### Calculated density, mean nearest-neighbour distance and minimum direct gap for crystals of space group R-3

The workflow computed density, mean nearest-neighbour distance and minimum direct gap for 13 crystals of space group R-3. It used LAK as the method and VASP as the program. The results are collected in the following table. The chemical formula alone gives the mean atomic mass. It is listed for reference, not as a calculated result.

| crystal | density (g/cm³) | mean nearest-neighbour distance (Å) | mean atomic mass (u) | minimum direct gap (eV) |
|---|---|---|---|---|
| SrSnO3 | 5.6 | 2.1486 | 51 | 3.98 |
| TiMnO3 | 4.5 | 1.9456 | 30 | 2.17 |
| MgSnB2O6 | 4.5 | 1.5237 | 26 | 4.92 |
| La2TeO6 | 6.2 | 2.0294 | 56 | 5.07 |
| Li8HfO6 | 4.1 | 1.9335 | 22 | 6.54 |
| Sr2TaBiO6 | 7.2 | 2.1449 | 66 | 3.06 |
| La2CdSiO6 | 6.7 | 1.9810 | 51 | 4.76 |
| CaLa2SiO6 | 5.8 | 1.9838 | 44 | 4.94 |
| SrSnB2O6 | 4.5 | 1.5659 | 32 | 5.24 |
| MgAg2C2O6 | 4.8 | 1.5714 | 33 | 2.29 |
| CaSnB2O6 | 4.1 | 1.5494 | 28 | 5.18 |
| La2ZnSiO6 | 6.7 | 1.9696 | 47 | 5.03 |
| BaSnB2O6 | 4.7 | 1.5841 | 37 | 4.87 |

- In this table, a higher mean atomic mass tends to go with a larger mean nearest-neighbour distance. The tendency has exceptions.
- Compare SrSnB2O6 with Li8HfO6. The mean atomic mass is 32 u for SrSnB2O6 and 22 u for Li8HfO6, so it is higher for SrSnB2O6. The mean nearest-neighbour distance is 1.5659 Å for SrSnB2O6 and 1.9335 Å for Li8HfO6, which is smaller for SrSnB2O6.
- Another exception is MgAg2C2O6 compared with TiMnO3. MgAg2C2O6 has the higher mean atomic mass, at 33 u against 30 u. Its mean nearest-neighbour distance is nonetheless smaller, at 1.5714 Å against 1.9456 Å.
- Of all crystals in the table, SrSnO3 has the largest mean nearest-neighbour distance, with 2.1486 Å. MgSnB2O6 has the smallest, with 1.5237 Å.
- Going down the group in the series MgSnB2O6 1.5237 Å, CaSnB2O6 1.5494 Å, SrSnB2O6 1.5659 Å, BaSnB2O6 1.5841 Å, the mean nearest-neighbour distance increases at every step.

Some of the crystals listed exist only on paper. These calculations cannot show whether all of them can be made.